### Worked example: density and lattice parameter a of crystals of space group P3m1 that contain antimony

The following table collects the density and lattice parameter a for 7 crystals of space group P3m1 that contain antimony. Every entry comes from a calculation with PW91 in GPAW. PW91 usually gives volumes slightly larger than measured, and so densities slightly too low.

```
crystal   density (g/cm³)  a (Å)
GaInSb2             5.407  4.514
InAgAuSb            9.472  4.396
AlGa2Sb3            4.923  4.390
InCuAuSb            9.640  4.295
AgPdSnSb            8.351  4.289
AuPdSnSb           10.053  4.277
InAuPdSb           10.177  4.224
```

In most rows, the density is lower when the lattice parameter a is larger. This is a tendency rather than a strict rule. Compare GaInSb2 and AlGa2Sb3. GaInSb2 has the larger lattice parameter a, 4.514 Å against 4.390 Å. But its density, 5.407 g/cm³, is higher than the 4.923 g/cm³ of AlGa2Sb3. Look at InAgAuSb next to AlGa2Sb3: a lattice parameter a of 4.396 Å against 4.390 Å is hardly a difference, but a density of 9.472 g/cm³ against 4.923 g/cm³ clearly is.